The table below lists surface energy and mean nearest-neighbour distance for 8 films that contain nickel, all calculated at the PET-OMat-S level with UPET 0.3.1.

| crystal | crystal structure | film | surface energy (J/m²) | mean nearest-neighbour distance (Å) |
|---|---|---|---|---|
| TaNi3(001) | Pmmn | 9.1 Å | 2.54 | 2.5016 |
| Ni6Pt(11-20) | R-3m | 6.4 Å | 2.25 | 2.4140 |
| Fe2NiPt(010) | C2/m | 6.7 Å | 2.14 | 2.4753 |
| FeNiB2(010) | Pmn2_1 | 5.2 Å | 2.09 | 1.8979 |
| NiCu2(100) | Immm | 5.0 Å | 1.96 | 2.4401 |
| Ni2SiGe(010) | P2_1/m | 5.1 Å | 1.46 | 2.2820 |
| TiAl6Ni(010) | C2/m | 5.9 Å | 1.28 | 2.5905 |
| CoNiSi2(001) | P2_1 | 8.8 Å | 1.17 | 2.3102 |

Among these crystals, TiAl6Ni(010) has the largest mean nearest-neighbour distance (2.5905 Å) and FeNiB2(010) the smallest (1.8979 Å). As far as this table goes, knowing the surface energy says little about the mean nearest-neighbour distance.